Crystals that contain boron: formation energy, elastic constant C13, minimum optical phonon frequency and bulk modulus

For 10 crystals that contain boron, the formation energy, elastic constant C13, minimum optical phonon frequency and bulk modulus were calculated with PET-MAD-S 1.6, using UPET. The results are given in the following table.

```
crystal     structure  formation energy (eV/atom)  C13 (GPa)  min. optical phonon at Γ (cm⁻¹)  bulk modulus (GPa)
GePbB12        P4/mmm                      0.2210      39.26                           -142.2                 150
SnPbB12        P4/mmm                      0.1376      44.73                            -59.0                 159
Al2In2BAs5        R3m                     -0.2252      37.57                             39.0                  67
InBBiAs           R3m                      0.2212      29.69                             55.2                  59
Ga2BP3           P3m1                     -0.2947      44.82                             81.6                 100
GaBSbN           P3m1                      0.0435      29.02                             90.4                  99
InB2P3             R3                     -0.0156      55.93                            102.4                  92
Nb2BP        P6_3/mmc                     -0.9688     134.36                            118.8                 192
InBPN             R3m                     -0.2794      64.13                            138.3                 136
Mg3BN3         P4/mmm                     -1.0207      42.03                            158.6                 118
```

As a tendency, the crystals whose minimum optical phonon frequency is higher show a lower formation energy. An exception is found in InBBiAs and SnPbB12: the minimum optical phonon frequency of InBBiAs is higher (55.2 cm⁻¹ against -59.0 cm⁻¹), but its formation energy of 0.2212 eV/atom is higher than the 0.1376 eV/atom of SnPbB12. The minimum optical phonon frequency ranges from -142.2 cm⁻¹ for GePbB12 to 158.6 cm⁻¹ for Mg3BN3.

The phonon frequencies are listed below. Where a value is negative, the frequency is imaginary, which means the structure is not stable in this form.